## Calculated substitution energy, maximum atomic spin moment and distance to the site's neighbours for bromine-doped crystals that contain oxygen

Here we give calculated substitution energy, maximum atomic spin moment and distance to the site's neighbours for 7 bromine-doped crystals that contain oxygen. All values come from PBEsol runs in the unnamed plane-wave code.

```
crystal,crystal structure,defect,substitution energy (eV),max. spin moment of an atom (μB),mean distance to neighbours (Å)
Fe2SeO,Cmmm,"Br-doped, cell of 32 atoms",3.62,2.8,2.357
GeNi2O4,spinel,"Br-doped, cell of 28 atoms",3.95,1.5,2.348
Sr2CrClO4,Pbcm,"Br-doped, cell of 32 atoms",0.40,0.7,3.471
MgO2,Pa-3,"Br-doped, cell of 48 atoms",3.57,0.5,2.192
Y2TaNbO8,C2,"Br-doped, cell of 24 atoms",5.54,0.3,2.603
HfNb3O6,R-3,"Br-doped, cell of 40 atoms",4.76,0.2,2.619
Ag3SeNO3,R3c,"Br-doped, cell of 32 atoms",4.18,0.2,1.903
```

The largest distance to the site's neighbours in the table belongs to Br-doped Sr2CrClO4 (3.471 Å), the smallest to Br-doped Ag3SeNO3 (1.903 Å). No clear link between distance to the site's neighbours and maximum atomic spin moment appears in these data. Compare Br-doped Fe2SeO and Br-doped GeNi2O4. Their distances to the site's neighbours are close, 2.357 Å and 2.348 Å, yet their maximum atomic spin moments are 2.8 μB and 1.5 μB. For the defect energies, atoms are exchanged with the pure elements, and every defect is neutral.